Calculated values of volume per atom and elastic constant C11 for 12 crystals that contain lead follow. Method: PBEsol. Program: CP2K. Mean atomic mass is taken from the formula, not from the calculations.

```json
[
  {"crystal": "Pb2SbI", "structure": "P3m1", "mean atomic mass (u)": 165.76, "volume per atom (Å³)": 41.41, "C11 (GPa)": 35.8},
  {"crystal": "CsPbBr3", "structure": "cubic perovskite", "mean atomic mass (u)": 115.96, "volume per atom (Å³)": 42.17, "C11 (GPa)": 50.6},
  {"crystal": "PbCl2", "structure": "fluorite", "mean atomic mass (u)": 92.70, "volume per atom (Å³)": 28.52, "C11 (GPa)": 70.1},
  {"crystal": "Ge2SnPb", "structure": "P-4m2", "mean atomic mass (u)": 117.79, "volume per atom (Å³)": 31.48, "C11 (GPa)": 73.0},
  {"crystal": "SnPb4Se5", "structure": "I4/mmm", "mean atomic mass (u)": 134.24, "volume per atom (Å³)": 28.82, "C11 (GPa)": 88.5},
  {"crystal": "ZnPbS2", "structure": "R-3m", "mean atomic mass (u)": 84.17, "volume per atom (Å³)": 20.78, "C11 (GPa)": 94.2},
  {"crystal": "CdPb2S3", "structure": "P-3m1", "mean atomic mass (u)": 103.83, "volume per atom (Å³)": 24.43, "C11 (GPa)": 95.2},
  {"crystal": "PbS", "structure": "rock salt", "mean atomic mass (u)": 119.63, "volume per atom (Å³)": 26.44, "C11 (GPa)": 136.6},
  {"crystal": "Zn2PbN2", "structure": "P-3m1", "mean atomic mass (u)": 73.19, "volume per atom (Å³)": 13.93, "C11 (GPa)": 203.1},
  {"crystal": "Sr2TiPbO6", "structure": "P4/mmm", "mean atomic mass (u)": 52.63, "volume per atom (Å³)": 13.84, "C11 (GPa)": 270.4},
  {"crystal": "PbZrO3", "structure": "cubic perovskite", "mean atomic mass (u)": 69.28, "volume per atom (Å³)": 14.51, "C11 (GPa)": 322.2},
  {"crystal": "HfPbO3", "structure": "cubic perovskite", "mean atomic mass (u)": 86.74, "volume per atom (Å³)": 13.93, "C11 (GPa)": 346.3}
]
```

In most cases, the volume per atom is smaller where the elastic constant C11 is higher. PbS runs against this: its elastic constant C11 is higher than that of ZnPbS2 (136.6 GPa against 94.2 GPa), yet its volume per atom is larger (26.44 Å³ against 20.78 Å³).